# Mean nearest-neighbour distance and density of states near the Fermi level of crystals that contain cobalt

Here are 9 crystals that contain cobalt, and for each one we've got the mean nearest-neighbour distance and density of states near the Fermi level, computed with RPBE using SIESTA 5.4.2.

```
crystal   structure  mean nearest-neighbour distance (Å)  DOS within 0.2 eV of the Fermi level (states/eV per atom)
CoPtB2        I-4m2                                2.012                                                        0.3
CoNiSiGe         Pm                                2.332                                                        0.4
CoSi2      fluorite                                2.338                                                        0.4
Fe2CoPd      P4/mmm                                2.542                                                        0.6
Al2CoRh      P4/mmm                                2.557                                                        0.4
CoPt      CsCl type                                2.639                                                        1.7
TaCo2Rh      P4/mmm                                2.651                                                        0.9
AlCoAgIr      F-43m                                2.672                                                        1.2
TaCoIrRu       Pmmm                                2.708                                                        0.9
```

There's a general trend here: the larger the mean nearest-neighbour distance, the higher the density of states near the Fermi level, more or less. One exception is TaCoIrRu against CoPt: TaCoIrRu has the larger mean nearest-neighbour distance (2.708 Å versus 2.639 Å), but its density of states near the Fermi level is lower, 0.9 states/eV per atom versus 1.7 states/eV per atom.

If you only looked at mean nearest-neighbour distance, you'd call CoPt (2.639 Å) and TaCo2Rh (2.651 Å) alike. Their density of states near the Fermi level of 1.7 states/eV per atom and 0.9 states/eV per atom says otherwise. CoPt has the highest density of states near the Fermi level here, 1.7 states/eV per atom. At the other end is CoPtB2, with 0.3 states/eV per atom.